For 10 crystals of four elements, the table gives the elastic constant C11, bulk modulus and mean nearest-neighbour distance as calculated with PET-MAD-S 1.6+D3(BJ) in UPET.

```
crystal     structure  C11 (GPa)  bulk modulus (GPa)  mean nearest-neighbour distance (Å)
Lu2ScInN4         R3m     378.40                 187                                 2.30
Y2Sc3Al2N7        R3m     377.17                 195                                 2.22
GaInTeSe        P-6m2      72.62                  27                                 2.60
ZnPbTeSe          R3m      63.60                  23                                 2.68
Mo2TeSe2S         R3m     159.38                  41                                 2.52
TiSi4GeN8       F-43m     433.45                 268                                 1.88
ScBiTeSe2         R3m      84.77                  38                                 2.82
GaIn3TeSe3       P3m1      69.14                  28                                 2.64
AlInSbAs         P3m1      93.37                  55                                 2.55
Al4Te2SeS        P3m1      85.51                  28                                 2.52
```

- Highest value of mean nearest-neighbour distance: ScBiTeSe2, 2.82 Å. Lowest value: TiSi4GeN8, 1.88 Å.
- In most cases, a crystal whose elastic constant C11 is higher has a smaller mean nearest-neighbour distance.
- An exception: ScBiTeSe2, with a higher elastic constant C11 than GaIn3TeSe3 (84.77 GPa against 69.14 GPa), has a mean nearest-neighbour distance of 2.82 Å, which is larger than the 2.64 Å of GaIn3TeSe3.